**Maximum zone-centre phonon frequency without LO shift, minimum optical phonon frequency and volume per atom across crystals that contain selenium**

We collect here the maximum zone-centre phonon frequency without LO shift, minimum optical phonon frequency and volume per atom of 14 crystals that contain selenium. SevenNet-0 calculations in SevenNet 0.13.0 provide every value.

| crystal | max. phonon at Γ, no LO shift (cm⁻¹) | min. optical phonon at Γ (cm⁻¹) | volume per atom (Å³) |
|---|---|---|---|
| Ge8Te3Se3S2 (Pmm2) | 238.0 | -142.28 | 25.21 |
| Sn6SeS5 (C2/m) | 192.6 | -116.67 | 25.53 |
| SrTiSeO2 (Pmm2) | 794.2 | -115.80 | 18.24 |
| Li2Se3C (C2/m) | 704.3 | -75.36 | 22.40 |
| Ag2SeBr6 (Fm-3m) | 169.9 | -72.39 | 29.20 |
| CaNb2Se6 (P4_2/mnm) | 240.8 | -55.69 | 27.21 |
| Cd3Hg3Se2S4 (Cm) | 262.7 | 18.91 | 27.90 |
| Mn2HgTe2Se (P3m1) | 186.3 | 21.62 | 31.11 |
| MgAg2GeSe2S2 (Fmm2) | 316.9 | 39.98 | 24.85 |
| ZnCdTeSe (R3m) | 180.1 | 40.03 | 29.68 |
| Sc2GaInSe6 (R3) | 217.0 | 41.04 | 24.57 |
| CsTiSeO (Pmm2) | 412.5 | 53.20 | 27.59 |
| MgSe (wurtzite) | 280.8 | 64.97 | 27.02 |
| Ta2SeC (P-6m2) | 360.8 | 75.10 | 14.89 |

The maximum zone-centre phonon frequency without LO shift ranges from 169.9 cm⁻¹ for Ag2SeBr6 to 794.2 cm⁻¹ for SrTiSeO2. Crystals with a higher maximum zone-centre phonon frequency without LO shift tend to have a smaller volume per atom. CsTiSeO and Sc2GaInSe6 run against this trend: CsTiSeO has the higher maximum zone-centre phonon frequency without LO shift (412.5 cm⁻¹ against 217.0 cm⁻¹), yet its volume per atom is larger, 27.59 Å³ against 24.57 Å³. We also find the reverse behaviour for Cd3Hg3Se2S4 and Sn6SeS5: the maximum zone-centre phonon frequency without LO shift of Cd3Hg3Se2S4 (262.7 cm⁻¹) is higher than that of Sn6SeS5 (192.6 cm⁻¹), but the volume per atom of Cd3Hg3Se2S4 (27.90 Å³) is larger than that of Sn6SeS5 (25.53 Å³). We report imaginary phonon frequencies with a minus sign. A negative entry thus signals that the structure, as given, is not stable. Calculations of this kind do not show whether all of these crystals can be made, and some of them exist only on paper.